For 9 elemental crystals we calculated the density of states near the Fermi level and product of resistivity and mean free path with PBEsol in the unnamed plane-wave code, and the results are in the table below.

```
crystal  structure  DOS within 0.2 eV of the Fermi level (states/eV per atom)  resistivity × mean free path (×10⁻¹⁶ Ω m²)
Al             bcc                                                       0.43                                         4.5
Nb             bcc                                                       1.51                                         3.8
In          I4/mmm                                                       0.41                                         7.2
Nb             fcc                                                       1.51                                         4.4
Al             fcc                                                       0.38                                         5.0
In            R-3m                                                       0.52                                         7.5
Al             hcp                                                       0.41                                         4.8
Ir             hcp                                                       1.17                                         3.9
Ir             fcc                                                       0.90                                         3.7
```

There is a rough trend that the product of resistivity and mean free path is smaller where the density of states near the Fermi level is higher. The trend breaks for Nb (fcc) and Ir (fcc). Nb (fcc) has a density of states near the Fermi level of 1.51 states/eV per atom and Ir (fcc) one of 0.90 states/eV per atom, yet the product of resistivity and mean free path is 4.4 ×10⁻¹⁶ Ω m² for Nb (fcc) and 3.7 ×10⁻¹⁶ Ω m² for Ir (fcc), so larger for Nb (fcc). In (R-3m) and Al (hcp) are a further case. With a density of states near the Fermi level of 0.52 states/eV per atom against 0.41 states/eV per atom, In (R-3m) has the higher density of states near the Fermi level, and still its product of resistivity and mean free path is larger: 7.5 ×10⁻¹⁶ Ω m² for In (R-3m), 4.8 ×10⁻¹⁶ Ω m² for Al (hcp). The largest product of resistivity and mean free path in the table belongs to In (R-3m) (7.5 ×10⁻¹⁶ Ω m²), the smallest product of resistivity and mean free path to Ir (fcc) (3.7 ×10⁻¹⁶ Ω m²).